### Calculated mean nearest-neighbour distance and surface energy of films that contain platinum

For 8 films that contain platinum, the mean nearest-neighbour distance and surface energy were calculated with PET-MAD-S 1.6 using UPET, and the results are given below.

| crystal | crystal structure | film | mean nearest-neighbour distance (Å) | surface energy (J/m²) |
|---|---|---|---|---|
| PtMo(100) | Pmma | 6.7 Å | 2.682 | 2.58 |
| CoPtO2(11-20) | R-3m | 8.6 Å | 1.892 | 2.14 |
| PdPtGe2(010) | Pmn2_1 | 17.2 Å | 2.486 | 1.37 |
| Ga2Pt(110) | antifluorite | 6.3 Å | 2.530 | 1.11 |
| GaPt2Sb(100) | Pmn2_1 | 5.7 Å | 2.528 | 1.09 |
| PtS(101) | P4_2/mmc | 18.3 Å | 2.301 | 1.08 |
| Li2Pt(11-20) | P6/mmm | 6.3 Å | 2.439 | 1.01 |
| BaPtSb(11-20) | P-6m2 | 6.9 Å | 2.882 | 0.78 |

The data give no sign of a clear connection between mean nearest-neighbour distance and surface energy. Of all entries, PtMo(100) has the highest surface energy, 2.58 J/m², and BaPtSb(11-20) the lowest, 0.78 J/m².